Calculated maximum atomic spin moment, defect formation energy and density of states near the Fermi level are given here for 6 point defects in crystals that contain platinum. The method is PBE, and the program is VASP 6.6.1.

| crystal | crystal structure | defect | max. spin moment of an atom (μB) | defect formation energy (eV) | DOS within 0.4 eV of the Fermi level (states/eV per atom) |
|---|---|---|---|---|---|
| MnPtSb | half-Heusler | Sb-on-Mn antisite, cell of 24 atoms | 3.9 | 0.79 | 0.3 |
| FeCoNiPt | P4/mmm | Pt-on-Fe antisite, cell of 32 atoms | 2.9 | 0.38 | 0.9 |
| Fe6NiPt | P4/mmm | Fe vacancy (next to 10 Fe and 4 Pt), cell of 31 atoms | 2.9 | 1.63 | 1.0 |
| ScTaFe3Pt3 | P-4m2 | Fe-on-Pt antisite (next to 4 Fe, 4 Pt and 4 Sc), −1% biaxial strain in the (001) plane, cell of 32 atoms | 2.3 | 1.72 | 0.8 |
| VPt3 | Cu3Au type | V vacancy, cell of 31 atoms | 1.5 | -0.36 | 1.0 |
| NiPt3 | Cu3Au type | Pt-on-Ni antisite, cell of 32 atoms | 0.9 | 0.12 | 1.5 |

- Where the density of states near the Fermi level is higher, the maximum atomic spin moment is usually smaller.
- One exception is the Fe vacancy in Fe6NiPt. Its density of states near the Fermi level of 1.0 states/eV per atom exceeds the 0.8 states/eV per atom of the Fe-on-Pt antisite in ScTaFe3Pt3. Its maximum atomic spin moment, 2.9 μB, is nevertheless larger than the 2.3 μB of the Fe-on-Pt antisite in ScTaFe3Pt3.
- The maximum atomic spin moment is largest for the Sb-on-Mn antisite in MnPtSb (3.9 μB). It is smallest for the Pt-on-Ni antisite in NiPt3 (0.9 μB).

No charged defects are considered. The energies assume atoms are exchanged with the pure elements.